## Lattice parameter a and elastic constant C44 across crystals of the WC type

Listed are 11 crystals of the WC type with their lattice parameter a and elastic constant C44, as calculated with PBEsol in GPAW 26.7.0.

| crystal | a (Å) | C44 (GPa) |
|---|---|---|
| CoCu | 2.467 | 55 |
| CuIr | 2.653 | 62 |
| FeCo | 2.433 | 121 |
| WN | 2.844 | 131 |
| MoN | 2.843 | 136 |
| MoP | 3.210 | 184 |
| TaAs | 3.376 | 195 |
| NbP | 3.292 | 200 |
| WGe | 3.170 | 203 |
| TaP | 3.287 | 217 |
| TaN | 2.926 | 256 |

- Crystals with a larger lattice parameter a mostly have a higher elastic constant C44.
- One exception is TaAs compared with TaN: its lattice parameter a is larger (3.376 Å against 2.926 Å), but its elastic constant C44 is lower (195 GPa against 256 GPa).
- Down the group, the lattice parameter a grows steadily: TaN 2.926 Å, TaP 3.287 Å, TaAs 3.376 Å.